### Mean nearest-neighbour distance and surface energy of films that contain oxygen

For 7 films that contain oxygen, I ran MACE-MPA-0 calculations in MACE and collected the mean nearest-neighbour distance and surface energy in the table below.

| crystal | crystal structure | film | mean nearest-neighbour distance (Å) | surface energy (J/m²) |
|---|---|---|---|---|
| NbNO(110) | I4_1md | 4.2 Å | 1.9092 | 1.451 |
| GeSnO4(010) | P2_1/c | 7.4 Å | 1.8837 | 1.226 |
| LaZnPO(100) | P4/nmm | 6.0 Å | 2.3323 | 0.949 |
| LaTiTaO6(11-20) | P312 | 10.5 Å | 1.9695 | 0.862 |
| MgZnCdO3(11-20) | P3m1 | 8.3 Å | 1.9875 | 0.853 |
| SrCaTi2O6(100) | I-42m | 5.4 Å | 1.9639 | 0.752 |
| Li2TaNbO6(010) | Amm2 | 6.6 Å | 1.9030 | 0.246 |

The extremes of the mean nearest-neighbour distance are LaZnPO(100) at 2.3323 Å and GeSnO4(010) at 1.8837 Å. Sorting by mean nearest-neighbour distance does not put the surface energy in any recognizable order. NbNO(110) and Li2TaNbO6(010) have nearly the same mean nearest-neighbour distance (1.9092 Å and 1.9030 Å), but clearly different surface energies: 1.451 J/m² and 0.246 J/m².